The ionisation energy, electron affinity and band gap of 8 films with (110) faces appear in the table that follows. They come from calculations with WC, carried out in SIESTA. The crystal structures had been relaxed beforehand with PBEsol.

| crystal | crystal structure | film | ionisation energy (eV) | electron affinity (eV) | band gap (eV) |
|---|---|---|---|---|---|
| ScPdSb(110) | half-Heusler | 4.4 Å | 3.879 | 3.283 | 0.60 |
| LaTaN2O(110) | Fmmm | 11.2 Å | 4.626 | 3.477 | 1.15 |
| Mg3Zn2O5(110) | I4/mmm | 4.2 Å | 4.646 | 2.631 | 2.01 |
| In2AsP(110) | – | 9 Å, P at the surface | 5.072 | 4.073 | 1.00 |
| HgS(110) | zinc blende | 6.3 Å | 5.322 | 4.097 | 1.23 |
| GaN(110) | zinc blende | 8.1 Å | 5.712 | 4.112 | 1.60 |
| ZrHfO4(110) | I4_1/a | 3.6 Å | 6.073 | 2.424 | 3.65 |
| SiGeO4(110) | C222_1 | 10.0 Å | 8.072 | 4.520 | 3.55 |

The ionisation energy and the band gap broadly rise together: the crystals with a higher ionisation energy are, for the most part, those with a larger band gap. This does not hold for every pair. Although the ionisation energy of HgS(110) (5.322 eV) is higher than that of Mg3Zn2O5(110) (4.646 eV), the band gap of HgS(110) is smaller: 1.23 eV against 2.01 eV. Taking the 4 crystals that contain oxygen on their own, we find a mean band gap of 2.59 eV. For the remainder the mean is 1.11 eV.